# Table of density, formation energy, density of states near the Fermi level and volume per atom for crystals that contain lutetium

The table lists density, formation energy, density of states near the Fermi level and volume per atom for 6 crystals that contain lutetium. All values were calculated with r2SCAN in VASP 6.6.1.

| crystal | density (g/cm³) | formation energy (eV/atom) | DOS within 0.2 eV of the Fermi level (states/eV per atom) | volume per atom (Å³) |
|---|---|---|---|---|
| LuTaZnPt (P4mm) | 14.06 | -0.4494 | 0.63 | 18.200 |
| LuYP4C4 (P4/m) | 4.66 | 0.2652 | 0.40 | 15.537 |
| LiLu2Pt (Heusler) | 11.40 | -0.7792 | 0.70 | 20.103 |
| LuPb2AsSe6 (P4/mmm) | 6.59 | -0.3993 | 0.68 | 28.695 |
| LuTe (WC type) | 9.05 | -1.2766 | 0.98 | 27.756 |
| LuYAl6 (P4/mmm) | 4.76 | -0.4480 | 0.31 | 18.559 |

The density of states near the Fermi level ranges from 0.31 states/eV per atom for LuYAl6 to 0.98 states/eV per atom for LuTe. Where the density of states near the Fermi level is higher, the formation energy is usually lower. One exception is LuYP4C4. Its density of states near the Fermi level of 0.40 states/eV per atom exceeds the 0.31 states/eV per atom of LuYAl6. Its formation energy, 0.2652 eV/atom, is nevertheless higher than the -0.4480 eV/atom of LuYAl6.

Some crystals in this set exist only on paper. Calculations of this kind cannot tell which ones can be made.